## Table of change in volume per atom, distance to the site's neighbours and density of states near the Fermi level for point defects in crystals that contain tungsten

The table lists 13 point defects in crystals that contain tungsten with their change in volume per atom, distance to the site's neighbours and density of states near the Fermi level. All values were calculated with HSE06 in the unnamed code.

| crystal | crystal structure | defect | change in volume (%) | mean distance to neighbours (Å) | DOS within 0.4 eV of the Fermi level (states/eV per atom) |
|---|---|---|---|---|---|
| Ta15W | Pm-3m | Zr-doped, cell of 32 atoms | 0.8 | 2.95 | 1.06 |
| Ta4Ru3W | I4/mmm | Nb-doped, cell of 32 atoms | 0.0 | 2.75 | 0.58 |
| Rh3W | P6_3/mmc | Ni-doped, cell of 24 atoms | −0.8 | 2.67 | 0.53 |
| Ni4W | I4/m | Au-doped, cell of 30 atoms | 2.1 | 2.60 | 0.50 |
| W | bcc | 12.5% La | 6.7 | 2.80 | 0.47 |
| Ir3W | P6_3/mmc | Pt-doped, cell of 24 atoms | 0.3 | 2.74 | 0.45 |
| W2C | P-31m | Ti-doped, cell of 27 atoms | −0.1 | 2.10 | 0.41 |
| W2B | I4/mcm | Zr-doped, cell of 24 atoms | 1.6 | 2.80 | 0.40 |
| WN | WC type | 12.5% F | 3.9 | 2.37 | 0.32 |
| WSi2 | I4/mmm | Li-doped, cell of 27 atoms | 0.1 | 2.62 | 0.24 |
| WB2 | P6_3/mmc | Mn-doped, cell of 48 atoms | −0.9 | 2.29 | 0.22 |
| Nb2WSi3C6 | P3m1 | As-doped, cell of 48 atoms | 2.8 | 2.23 | 0.21 |
| WB3 | R-3m | 12.5% V | −1.0 | 2.29 | 0.08 |

On the whole, the density of states near the Fermi level is higher where the distance to the site's neighbours is larger. This is a tendency, not a law. Zr-doped W2B is an exception. Its distance to the site's neighbours is larger than that of Au-doped Ni4W (2.80 Å against 2.60 Å). Yet its density of states near the Fermi level, 0.40 states/eV per atom, is lower than that of Au-doped Ni4W, 0.50 states/eV per atom. Another exception appears when Li-doped WSi2 is compared with Ti-doped W2C. Li-doped WSi2 has a larger distance to the site's neighbours (2.62 Å against 2.10 Å). Its density of states near the Fermi level is still lower (0.24 states/eV per atom against 0.41 states/eV per atom). At the top of the range lies Zr-doped Ta15W, with a distance to the site's neighbours of 2.95 Å. At the bottom lies Ti-doped W2C, with 2.10 Å.